Worked example: the maximum atomic spin moments of crystals that contain iron

The following table gives calculated values for the maximum atomic spin moments of 9 crystals that contain iron. The calculations were carried out in VASP 6.6.1 with TPSS. These calculations start from crystal structures that had been relaxed with PBEsol. The mean atomic mass is included for comparison. It is fixed by the formula and is not a computed result.

\begin{tabular}{lrr}
\hline
crystal & mean atomic mass (u) & max. spin moment of an atom (μB) \\
\hline
Fe3Pt (Cu3Au type) & 91 & 2.6 \\
MnFe2Co5Pd4 (Pmm2) & 74 & 3.6 \\
Fe13Sn3 (Pm-3m) & 68 & 2.6 \\
Mn2FeCo (P4/mmm) & 56 & 2.4 \\
FeMoB (P-62m) & 54 & 1.2 \\
FeSiGe (Fmmm) & 52 & 1.2 \\
ZrFe6Si5Ge (P-6m2) & 49 & 1.3 \\
CrFe4SiB2 (I4/mcm) & 41 & 1.5 \\
FeHO2 (Pmn2\_1) & 22 & 0.9 \\
\hline
\end{tabular}

Of the crystals in the table, MnFe2Co5Pd4 has the largest maximum atomic spin moment, 3.6 μB, and FeHO2 has the smallest, 0.9 μB. There is a general tendency for the mean atomic mass to be higher where the maximum atomic spin moment is larger.

Not every crystal fits this picture. For CrFe4SiB2 the maximum atomic spin moment is 1.5 μB, which is larger than the 1.2 μB of FeMoB, but for FeMoB the mean atomic mass is 54 u, and that of CrFe4SiB2, 41 u, is lower. The 3 crystals that contain silicon have a mean maximum atomic spin moment of 1.3 μB, while the others have a mean of 2.2 μB.